Computed surface energy and mean nearest-neighbour distance for films that contain oxygen

This memo covers 18 films that contain oxygen. Their surface energy and mean nearest-neighbour distance come from MACE-MPA-0 calculations run in MACE and are given in the table that follows.

\begin{tabular}{lrrrr}
\hline
crystal & crystal structure & film & surface energy (J/m²) & mean nearest-neighbour distance (Å) \\
\hline
MgZnO2(11-20) & P3m1 & 6.5 Å & 1.13 & 1.93 \\
Zn3CdO4(11-20) & P3m1 & 4.9 Å & 0.79 & 1.96 \\
Ta2ZnO6(100) & P4\_2/mnm & 9.5 Å & 0.81 & 1.93 \\
SrTiO3(100) & I4/mcm & 11.1 Å & 0.88 & 2.01 \\
MgZn5O6(10-10) & P31m & 9.7 Å & 0.93 & 1.96 \\
ZrGeO4(010) & Cmmm & 16.7 Å & 0.93 & 1.96 \\
SnO2(010) & Pbca & 9.7 Å & 1.19 & 2.03 \\
ZnO(110) & zinc blende & 4.8 Å & 0.98 & 1.92 \\
TaNbO5(010) & P2\_1/m & 9.6 Å & 0.70 & 1.90 \\
SiGeO4(001) & P2\_1/c & 9.4 Å & 1.54 & 1.74 \\
TiNbO4(010) & Cmmm & 10.1 Å & 0.54 & 1.96 \\
AlPO4(001) & P2\_1 & 13.4 Å & 0.98 & 1.58 \\
TiVO4(100) & P-42\_1m & 9.1 Å & 0.60 & 1.85 \\
Y2SO2(11-20) & P-3m1 & 5.6 Å & 1.17 & 2.32 \\
ZrTiO4(001) & P2/c & 10.2 Å & 0.94 & 1.95 \\
HfO2(001) & I4\_1/amd & 7.9 Å & 1.24 & 2.07 \\
Mg5CdO6(100) & C2/m & 4.6 Å & 2.19 & 2.05 \\
TiO2(110) & I4\_1/amd & 12.0 Å & 1.07 & 1.89 \\
\hline
\end{tabular}

The mean nearest-neighbour distance and the surface energy of these crystals do not follow each other in any clear way. The mean surface energy is 1.42 J/m² among the 3 crystals that contain magnesium and 0.96 J/m² among those that do not.